**Distance to the site's neighbours and density of states near the Fermi level across a set of point defects in crystals that contain germanium**

We calculated the distance to the site's neighbours and density of states near the Fermi level of 7 point defects in crystals that contain germanium with rev-vdW-DF2, running the calculations in CP2K. The table gathers the results.

| crystal | crystal structure | defect | mean distance to neighbours (Å) | DOS within 0.4 eV of the Fermi level (states/eV per atom) |
|---|---|---|---|---|
| GeSnTe2 | Pmn2_1 | 12.5% Bi | 3.06 | 0.14 |
| GePb | zinc blende | Sb-doped, cell of 32 atoms | 2.99 | 0.20 |
| TiSiGe | Imm2 | 11.1% Al | 2.80 | 0.57 |
| Pd2SiGe | Pmn2_1 | 12.5% In | 2.80 | 0.28 |
| Ge | diamond | 12.5% As | 2.57 | 0.29 |
| Hf4Ni7Ge6 | Im-3m | 14.3% Pd | 2.56 | 0.73 |
| Ge5Sn3 | R3 | Si-doped, cell of 32 atoms | 2.50 | 0.39 |

A crystal with a higher density of states near the Fermi level will, more often than not, have a smaller distance to the site's neighbours. TiSiGe with 11.1% Al and Ge with 12.5% As run against this tendency. TiSiGe with 11.1% Al has the higher density of states near the Fermi level of the two (0.57 states/eV per atom and 0.29 states/eV per atom), while its distance to the site's neighbours is larger (2.80 Å and 2.57 Å). Start by finding the ends of the range. GeSnTe2 with 12.5% Bi has the largest distance to the site's neighbours in the table, 3.06 Å, and Si-doped Ge5Sn3 has the smallest distance to the site's neighbours, 2.50 Å.